For 12 crystals that contain nitrogen, the density, minimum direct gap and formation energy were calculated with PBEsol using Quantum ESPRESSO 7.5, and the results are given below. The mean atomic mass is not a calculated result but follows from the formula.

| crystal | structure | density (g/cm³) | minimum direct gap (eV) | mean atomic mass (u) | formation energy (eV/atom) |
|---|---|---|---|---|---|
| Ga3AlN4 | Cm | 5.4 | 2.38 | 37 | −0.8272 |
| Ca2BeN2 | I4/mmm | 2.7 | 1.07 | 23 | −1.0685 |
| Al4InN5 | R3m | 4.3 | 1.33 | 29 | −1.1169 |
| Sc6AlInN8 | C2/m | 4.9 | 0.51 | 33 | −1.6647 |
| Ca2HN | R-3m | 2.5 | 1.96 | 24 | −0.9025 |
| BaCN2 | R-3m | 3.7 | 3.82 | 44 | −0.8473 |
| Sc2InN3 | P2_1/m | 5.9 | 1.29 | 41 | −1.3239 |
| Zn2NCl | Pna2_1 | 4.6 | 2.10 | 45 | −0.5264 |
| Sc4AlInN6 | Pm | 5.1 | 0.84 | 34 | −1.5266 |
| HfSi4GeN8 | I-4 | 5.3 | 2.51 | 34 | −1.0160 |
| Li3N | P6/mmm | 1.3 | 1.29 | 9 | −0.4252 |
| Sc3Ti2N3O4 | I-4m2 | 4.2 | 0.41 | 28 | −2.3032 |

As a tendency, the formation energy grows with the minimum direct gap across these crystals. Compare HfSi4GeN8 and Li3N: the minimum direct gap is 2.51 eV for HfSi4GeN8 and 1.29 eV for Li3N, yet the formation energy of HfSi4GeN8, −1.0160 eV/atom, is lower than that of Li3N, −0.4252 eV/atom. For the 4 crystals that contain scandium, the mean formation energy comes to −1.7046 eV/atom. The remaining crystals average −0.8413 eV/atom. Of all entries, Li3N has the highest formation energy, −0.4252 eV/atom, and Sc3Ti2N3O4 the lowest, −2.3032 eV/atom.